So what's in the table: 13 crystals that contain oxygen, with Debye temperature and elastic constant C33 for each, worked out using PBE in VASP.

```
crystal            elastic Debye temperature (K)  C33 (GPa)
SiO2 (rutile)                            1145.74        691
CsLi6BiO6 (R-3m)                          470.28        172
LiTa2AgO6 (R3)                            393.34        221
Li2NbBiO6 (R3)                            274.17         94
TiSnPb2O6 (P4mm)                          268.17         52
MgZn4O5 (R-3m)                            516.54        285
Sr3LiNbO6 (R-3c)                          426.50        174
ScAl2BiO6 (R3)                            565.80        228
Li2SnTeO6 (R3)                            593.49        241
Na2Sn2O3 (R-3m)                           287.05         72
NaLaO2 (I4_1/amd)                         352.68         83
MgHfO3 (R-3)                              475.42        229
Lu2O3 (R-3)                               387.72        174
```

SiO2 has the highest elastic constant C33 here, 691 GPa. At the other end is TiSnPb2O6, with 52 GPa. There's a general trend here: the higher the elastic constant C33, the higher the Debye temperature, more or less. It doesn't hold for LiTa2AgO6 compared with CsLi6BiO6. Its elastic constant C33 is higher (221 GPa against 172 GPa), yet its Debye temperature, at 393.34 K, is lower than that of CsLi6BiO6, at 470.28 K. These calculations don't show which of the crystals can be made. A few of them are known only on paper.